# Results for crystals of three elements, volume per atom and net spin moment per atom

For 13 crystals of three elements I computed the volume per atom and net spin moment per atom with PBE+U in VASP 6.6.1, and the results are collected in the table below.

```
crystal    structure  volume per atom (Å³)  net moment per atom (μB)
Ca4Co6O13       Fmm2                 16.11                     0.000
K6Ni2O5         C2/m                 20.01                     0.000
NiRh2F8       P2_1/c                 12.54                     0.255
Gd4S3Br6        C2/c                 27.30                     0.000
ZrCr2O5         Cmcm                 12.47                     0.750
NbCr2O6         Aea2                 12.76                     0.557
Gd4PdPt15     P4/mmm                 17.42                     1.406
VFeO4           Cmcm                 12.50                     0.000
Gd3CoAu         C2/m                 25.20                     4.486
Fe2Pb3O8          C2                 15.93                     0.651
GdRhSb2       P4/nmm                 23.52                     0.000
VZn2O4          Imma                 11.10                     0.000
Cr4OF11           C2                 12.53                     0.688
```

Sorting by net spin moment per atom tells little about the volume per atom here, as the two do not appear to be related. Looking at the volume per atom, the extremes are Gd4S3Br6 at 27.30 Å³ and VZn2O4 at 11.10 Å³. For the 4 crystals that contain gadolinium, the mean volume per atom is 23.36 Å³. The rest of the table averages 13.99 Å³.